# Computed mean nearest-neighbour distance, work function and density of states near the Fermi level of selected films that contain nickel

In the table, calculated values of the mean nearest-neighbour distance, work function and density of states near the Fermi level are given for 20 films that contain nickel. The calculations were performed with the unnamed plane-wave code at the r2SCAN level.

| crystal | crystal structure | film | mean nearest-neighbour distance (Å) | work function (eV) | DOS within 0.2 eV of the Fermi level (states/eV per atom) |
|---|---|---|---|---|---|
| La2Ni2Sn(100) | P4/mbm | 11.2 Å | 2.6661 | 2.361 | 0.60 |
| Sc5NiAg4(110) | P4/mmm | 6.9 Å | 2.7894 | 3.471 | 0.93 |
| Al3NiRu(100) | I4mm | 9.2 Å | 2.4585 | 4.023 | 0.43 |
| Nb2Al3Ni(10-10) | P6_3/mmc | 4.4 Å | 2.5103 | 4.113 | 0.76 |
| CaZnNiP2(100) | I-4m2 | 5.8 Å | 2.4153 | 4.194 | 0.45 |
| InNiPdSb(100) | Pmn2_1 | 5.5 Å | 2.5377 | 4.273 | 0.56 |
| Al7Ni2Cu9(100) | – | 9 Å, Ni at the surface | 2.4448 | 4.530 | 0.48 |
| MnAl2Ni(110) | P4/mmm | 9.9 Å | 2.4744 | 4.584 | 0.50 |
| FeCo4Ni4(001) | I4/mmm | 6.9 Å | 2.4285 | 4.638 | 1.02 |
| Ni4PdSi5(001) | – | 14 Å, Pd at the surface | 2.2763 | 4.666 | 0.31 |
| TiNiSi4(11-20) | R-3m | 9.1 Å | 2.3268 | 4.714 | 0.38 |
| NiPtGe2(010) | Pmn2_1 | 16.7 Å | 2.4141 | 4.771 | 0.40 |
| AlNiCu2(110) | F-43m | 8.1 Å | 2.4345 | 4.842 | 0.39 |
| NiPd2IrGe2(010) | P2_1/m | 3.8 Å | 2.4282 | 4.866 | 0.66 |
| NiSi2(100) | I4/mcm | 5.5 Å | 2.2659 | 4.914 | 0.28 |
| Co2NiSi6(11-20) | P-3m1 | 5.7 Å | 2.2785 | 4.937 | 0.49 |
| Co3Ni5Ru2Si20(11-20) | – | 9 Å, Ru at the surface | 2.3001 | 4.966 | 0.36 |
| CoNiSi4(100) | C2/m | 12.3 Å | 2.2793 | 5.011 | 0.24 |
| Al2Ni3Pt(110) | – | 12 Å, Pt at the surface | 2.4297 | 5.163 | 0.58 |
| BeNi(110) | CsCl type | 7.3 Å | 2.2173 | 5.166 | 0.46 |

A tendency is observed for the mean nearest-neighbour distance to be smaller where the work function is larger. Al2Ni3Pt(110) goes against this: its work function is larger than that of Ni4PdSi5(001) (5.163 eV against 4.666 eV), yet its mean nearest-neighbour distance is larger (2.4297 Å against 2.2763 Å). Among the crystals listed, the work function is largest for BeNi(110), at 5.166 eV, and smallest for La2Ni2Sn(100), at 2.361 eV.